Table of calculated maximum atomic spin moment, substitution energy and distance to the site's neighbours for yttrium-doped crystals

The following table contains 8 yttrium-doped crystals. For each, the maximum atomic spin moment, substitution energy and distance to the site's neighbours were computed with PBEsol in VASP 6.6.1.

| crystal | crystal structure | defect | max. spin moment of an atom (μB) | substitution energy (eV) | mean distance to neighbours (Å) |
|---|---|---|---|---|---|
| ZrHfGe2O8 | P422 | Y-doped, cell of 48 atoms | 0.035 | 1.9 | 2.31 |
| Hf2SiSnO8 | I-4m2 | Y-doped, cell of 24 atoms | 0.072 | 2.7 | 2.15 |
| Hf2Si3C5 | P3m1 | Y-doped, cell of 40 atoms | 0.127 | 2.3 | 2.24 |
| ZrO2 | Pca2_1 | Y-doped, cell of 24 atoms | 0.133 | 2.2 | 2.28 |
| NdPt2 | cubic Laves | Y-doped, cell of 24 atoms | 3.090 | -0.2 | 3.20 |
| ScMnO3 | P6_3cm | Y-doped, cell of 30 atoms | 3.489 | -0.2 | 2.27 |
| GdBi2IO4 | P4/mmm | Y-doped, cell of 32 atoms | 6.776 | -0.2 | 2.38 |
| GdB3O6 | C2/c | Y-doped, cell of 40 atoms | 6.796 | -0.1 | 2.49 |

As a rule, the crystals whose distance to the site's neighbours is larger are those whose substitution energy is lower. The tendency is not without exceptions. One departure from the trend concerns Y-doped ZrHfGe2O8 and Y-doped ScMnO3. With a distance to the site's neighbours of 2.31 Å, Y-doped ZrHfGe2O8 lies above Y-doped ScMnO3 at 2.27 Å, but its substitution energy, 1.9 eV, is higher than that of Y-doped ScMnO3, -0.2 eV. With a distance to the site's neighbours of 2.31 Å, Y-doped ZrHfGe2O8 is close to Y-doped ScMnO3 (2.27 Å). Their substitution energies, however, are clearly different: 1.9 eV for Y-doped ZrHfGe2O8 and -0.2 eV for Y-doped ScMnO3. Among the crystals in the table, 3 contain hafnium. Their mean distance to the site's neighbours is 2.23 Å, while that of the rest is 2.52 Å. Defect energies are stated for neutral defects, with atoms exchanged with the pure elements.